# Results for crystals of space group P4/mmm: mean nearest-neighbour distance and density of states near the Fermi level

We calculated the mean nearest-neighbour distance and density of states near the Fermi level of 12 crystals of space group P4/mmm with PBE+D3(BJ), using GPAW, and collect the values below. No calculation was needed for the mean atomic mass, which follows from the formula.

| crystal | mean atomic mass (u) | mean nearest-neighbour distance (Å) | DOS within 0.2 eV of the Fermi level (states/eV per atom) |
|---|---|---|---|
| SnSb | 120.23 | 3.03 | 0.5 |
| LuGaIn2 | 118.58 | 3.09 | 0.4 |
| CuCl2 | 44.82 | 2.25 | 0.6 |
| CoI2 | 104.24 | 2.59 | 1.4 |
| AuSe3 | 108.47 | 2.60 | 0.4 |
| SbSe3 | 89.67 | 2.83 | 0.6 |
| Li2PbAsN | 62.00 | 2.28 | 0.5 |
| Li2PbPN | 53.21 | 2.23 | 0.5 |
| Al3Cu | 36.12 | 2.64 | 0.3 |
| GaCuS2 | 49.35 | 2.47 | 0.4 |
| Al2AsN | 35.72 | 2.36 | 0.2 |
| ZnAg | 86.62 | 2.71 | 0.2 |

The mean atomic mass and the mean nearest-neighbour distance tend to move together. Where the mean atomic mass is higher, the mean nearest-neighbour distance is mostly larger too. Compare Li2PbAsN and Al3Cu: the mean atomic mass is 62.00 u for Li2PbAsN and 36.12 u for Al3Cu, while the mean nearest-neighbour distance is 2.28 Å and 2.64 Å. Against the tendency, the mean nearest-neighbour distance of Li2PbAsN is smaller. The mean nearest-neighbour distance is largest for LuGaIn2 at 3.09 Å and smallest for Li2PbPN at 2.23 Å.